Table of gap between filled and empty levels and defect formation energy: oxygen vacancies

Below are gap between filled and empty levels and defect formation energy for 9 oxygen vacancies. The values come from PBEsol calculations run in Quantum ESPRESSO 7.5.

```
crystal    crystal structure                                                                defect  gap between filled and empty levels (eV)  defect formation energy (eV)
SiO2                P4_32_12                                           O vacancy, cell of 23 atoms                                      5.58                          0.91
Pb3O4               P4_2/mbc                             O vacancy (site 1 of 2), cell of 27 atoms                                      1.21                          2.28
ScInCu2O4              P-3m1                             O vacancy (site 2 of 2), cell of 31 atoms                                      1.41                          3.99
Mg2Zn3O5                Imm2                             O vacancy (site 2 of 3), cell of 29 atoms                                      1.65                          4.77
HfTi2GeO8               C222                   O vacancy (next to 1 Hf and 2 Ti), cell of 35 atoms                                      0.13                          5.54
TiSi3O8                 Cmmm                             O vacancy (site 2 of 3), cell of 23 atoms                                      0.78                          5.84
BaLaAlO4                I4mm                             O vacancy (site 1 of 3), cell of 34 atoms                                      0.00                          6.23
Mg4ZrTiO8               C2/m                   O vacancy (next to 3 Mg and 1 Ti), cell of 27 atoms                                      0.08                          6.28
La2SeO2                 C2/m  O vacancy, +1% biaxial strain in the (10-10) plane, cell of 29 atoms                                      0.29                          6.28
```

Mostly, the defect formation energy is lower in crystals whose gap between filled and empty levels is larger. The O vacancy in Mg2Zn3O5 and the O vacancy in Pb3O4 go against this. The O vacancy in Mg2Zn3O5 has the larger gap between filled and empty levels (1.65 eV against 1.21 eV), yet its defect formation energy is higher: 4.77 eV against 2.28 eV. Averaged over the 3 crystals that contain titanium, the defect formation energy comes to 5.89 eV. Over the others it comes to 4.08 eV.